Values of surface energy and work function for 7 films with (001) faces are given below. They were computed with VASP using PBEsol.

| crystal | crystal structure | film | surface energy (J/m²) | work function (eV) |
|---|---|---|---|---|
| IrAs2(001) | P2_1/c | 11.4 Å | 1.37 | 4.79 |
| NiH(001) | rock salt | 5.5 Å | 1.57 | 4.94 |
| Al2GaAs3(001) | Immm | 16.8 Å | 0.88 | 4.70 |
| W3Si5Ge(001) | C2 | 13.3 Å | 2.19 | 4.39 |
| HfPtSi(001) | Pnma | 7.5 Å | 2.57 | 4.08 |
| Al5Ni(001) | P2/m | 6.6 Å | 1.02 | 4.15 |
| Zn2Al3(001) | C2/m | 11.9 Å | 1.09 | 4.26 |

Among the crystals listed, surface energy is highest for HfPtSi(001) and lowest for Al2GaAs3(001), with 2.57 J/m² and 0.88 J/m² respectively. The values of work function give no clear indication of surface energy here. The 3 crystals that contain aluminium have a mean surface energy of 1.00 J/m². For the others, the mean is 1.93 J/m².